For 6 crystals of two elements, the table gives the band gaps. These values come from calculations with G0W0@LDA, carried out in ABINIT. The structures used here were not relaxed with the same method. They had been relaxed earlier with PBE. The column for mean atomic mass is determined by the formula alone, not by the calculations.

```json
[
  {"crystal": "TiO2 (rutile)", "band gap (eV)": 3.1, "mean atomic mass (u)": 26.6},
  {"crystal": "SiC (zinc blende)", "band gap (eV)": 2.3, "mean atomic mass (u)": 20.0},
  {"crystal": "Li3As (Fm-3m)", "band gap (eV)": 1.9, "mean atomic mass (u)": 23.9},
  {"crystal": "ZnTe (zinc blende)", "band gap (eV)": 1.7, "mean atomic mass (u)": 96.5},
  {"crystal": "Li3Sb (Fm-3m)", "band gap (eV)": 1.4, "mean atomic mass (u)": 35.6},
  {"crystal": "Li3Bi (Fm-3m)", "band gap (eV)": 0.9, "mean atomic mass (u)": 57.4}
]
```

Of all the crystals listed, TiO2 has the largest band gap (3.1 eV) and Li3Bi the smallest (0.9 eV). The mean atomic mass and the band gap tend to run against each other. Where the mean atomic mass is higher, the band gap is mostly smaller. TiO2 does not fit this tendency: its mean atomic mass is higher than that of SiC (26.6 u against 20.0 u), yet its band gap is larger (3.1 eV against 2.3 eV).